The table lists electron affinity and surface energy for 7 films with (100) faces that contain oxygen. All values are calculated with PBE in VASP 6.6.1.

| crystal | crystal structure | film | electron affinity (eV) | surface energy (J/m²) |
|---|---|---|---|---|
| TaVO5(100) | Pmn2_1 | 7.5 Å | 4.9 | 0.376 |
| ZnO(100) | P4_2/mnm | 8.4 Å | 4.5 | 0.559 |
| LaSbSe2O(100) | P4/nmm | 4.1 Å | 4.5 | 0.237 |
| HfWO4(100) | P2_1 | 14.9 Å | 4.3 | 1.084 |
| LiGeBO4(100) | I-4 | 9.1 Å | 3.9 | 1.440 |
| Mg5CdO6(100) | C2/m | 9.2 Å | 3.4 | 2.160 |
| YZnAsO(100) | P4/nmm | 5.9 Å | 3.2 | 0.944 |

TaVO5(100) has the largest electron affinity (4.9 eV), and YZnAsO(100) has the smallest electron affinity (3.2 eV). Mostly, a crystal with a larger electron affinity has a lower surface energy. LiGeBO4(100) and YZnAsO(100) go against this. LiGeBO4(100) has the larger electron affinity (3.9 eV against 3.2 eV) but a higher surface energy (1.440 J/m² against 0.944 J/m²).